For 15 crystals of space group Pm-3m, the table reports mean nearest-neighbour distance, elastic constant C44 and Young's modulus. All entries come from MACE-MPA-0 calculations run in MACE 0.3.16.

| crystal | mean nearest-neighbour distance (Å) | C44 (GPa) | Young's modulus (GPa) |
|---|---|---|---|
| BaCd3Te4 | 3.2240 | 11 | 40.3 |
| Zn8AgAu7 | 2.7545 | 42 | 44.1 |
| Ca4Te3Se | 3.1510 | 23 | 65.0 |
| Sr4SeS3 | 3.0630 | 25 | 75.7 |
| ScSn3As4 | 2.8584 | 22 | 89.8 |
| Ca3BiN | 2.6643 | 44 | 94.2 |
| La3GaN4 | 2.5795 | 59 | 128.8 |
| TaNb3N4 | 2.2270 | 5 | 137.1 |
| Nb3AlN4 | 2.2031 | 14 | 141.5 |
| ZnNi3C | 2.0329 | 51 | 184.8 |
| Sc3TlN | 2.4294 | 98 | 186.4 |
| Sc3InC | 2.4585 | 91 | 194.4 |
| GdB6 | 1.8383 | 45 | 200.8 |
| V3WC4 | 2.1107 | 132 | 444.9 |
| Zr3TaC4 | 2.3266 | 199 | 506.8 |

BaCd3Te4 has the largest mean nearest-neighbour distance in the table, at 3.2240 Å, and GdB6 the smallest, at 1.8383 Å. In general, a larger mean nearest-neighbour distance goes with a lower Young's modulus in this table. Zr3TaC4 and ZnNi3C run against this tendency: Zr3TaC4 has the larger mean nearest-neighbour distance of the two (2.3266 Å against 2.0329 Å), yet its Young's modulus is higher (506.8 GPa against 184.8 GPa).